### Mean nearest-neighbour distance and surface energy of films that contain silicon from calculation

Covered here: 10 films that contain silicon, each with its mean nearest-neighbour distance and surface energy as calculated by PBEsol in GPAW 26.7.0.

```
crystal,crystal structure,film,mean nearest-neighbour distance (Å),surface energy (J/m²)
SrSi2(110),I4_1/amd,10.9 Å,2.5945,0.8
ZrHfSi2(100),Pmn2_1,3.8 Å,2.5578,2.1
VWSi4(010),Cmmm,11.7 Å,2.5233,2.6
W3Si5Ge(001),C2,19.9 Å,2.5210,2.2
Pt2SiGe(110),P4mm,9.8 Å,2.4607,0.8
TiNiSiGe(100),Pmn2_1,3.8 Å,2.3822,1.4
IrSi(001),Pnma,6.3 Å,2.3762,2.4
CoPdSiGe(001),P2_1,4.7 Å,2.2927,1.3
Si2Ge2SnC(010),Imm2,3.8 Å,2.2763,0.8
Si3SnC4(11-20),P3m1,4.8 Å,1.8556,2.4
```

The 5 crystals that contain germanium have a mean surface energy of 1.3 J/m², the others one of 2.1 J/m². In this set, knowing the surface energy of a crystal says little about its mean nearest-neighbour distance.